Films that contain indium and their electron affinity, ionisation energy and band gap

The table below lists the electron affinity, ionisation energy and band gap of 10 films that contain indium, calculated with PBE in VASP. Before these calculations, the structures had been relaxed with a different method, r2SCAN.

| crystal | crystal structure | film | electron affinity (eV) | ionisation energy (eV) | band gap (eV) |
|---|---|---|---|---|---|
| InN(110) | zinc blende | 10.6 Å | 4.73 | 5.141 | 0.4 |
| AlGaIn3Sb5(11-20) | R3m | 6.8 Å | 4.45 | 4.680 | 0.2 |
| InAs(110) | zinc blende | 6.4 Å | 4.40 | 4.896 | 0.5 |
| Ga3In3Sb2As4(010) | Cm | 19.2 Å | 4.23 | 4.509 | 0.3 |
| In3SbAsP(100) | Imm2 | 10.9 Å | 4.14 | 4.627 | 0.5 |
| Cs2NaInCl6(110) | Fm-3m | 14.8 Å | 3.93 | 6.832 | 2.9 |
| InP(11-20) | wurtzite | 8.3 Å | 3.88 | 5.373 | 1.5 |
| ScAlIn2N4(010) | Cm | 8.5 Å | 3.64 | 4.792 | 1.2 |
| AlIn2As3(100) | I-4m2 | 4.2 Å | 3.56 | 5.163 | 1.6 |
| InI(001) | Cmcm | 11.7 Å | 3.50 | 5.279 | 1.8 |

Compare the band gap and ionisation energy columns: a larger band gap tends to go with a higher ionisation energy. An exception is ScAlIn2N4(010): its band gap is larger than that of InN(110) (1.2 eV against 0.4 eV), yet its ionisation energy is lower (4.792 eV against 5.141 eV). The band gap ranges from 0.2 eV for AlGaIn3Sb5(11-20) up to 2.9 eV for Cs2NaInCl6(110).